Calculated band gaps for crystals of space group P4/mmm

The band gaps shown for the following 8 crystals of space group P4/mmm were obtained by calculation, with PBE as the method and GPAW as the code. Structural relaxation was done beforehand, with PBEsol. Mean atomic masses are derived from the formulas and are not outputs of the calculations.

| crystal | band gap (eV) | mean atomic mass (u) |
|---|---|---|
| Ca2SO | 2.3 | 32 |
| SrZrSnPbO6 | 2.1 | 60 |
| LaTa2AgO7 | 1.8 | 66 |
| Ta2AgBiO7 | 1.7 | 72 |
| Ba2NbSnO6 | 0.0 | 58 |
| AlIrMo2 | 0.0 | 103 |
| LiFePt2 | 0.0 | 113 |
| NiWSi2 | 0.0 | 75 |

The 5 crystals that contain oxygen have a mean band gap of 1.6 eV, while the others have a mean of 0.0 eV. On the whole, the band gap and the mean atomic mass move in opposite directions: a larger band gap mostly goes with a lower mean atomic mass. One exception is Ta2AgBiO7. Its band gap of 1.7 eV is larger than the 0.0 eV of Ba2NbSnO6, but its mean atomic mass, 72 u, is higher than that of Ba2NbSnO6, 58 u.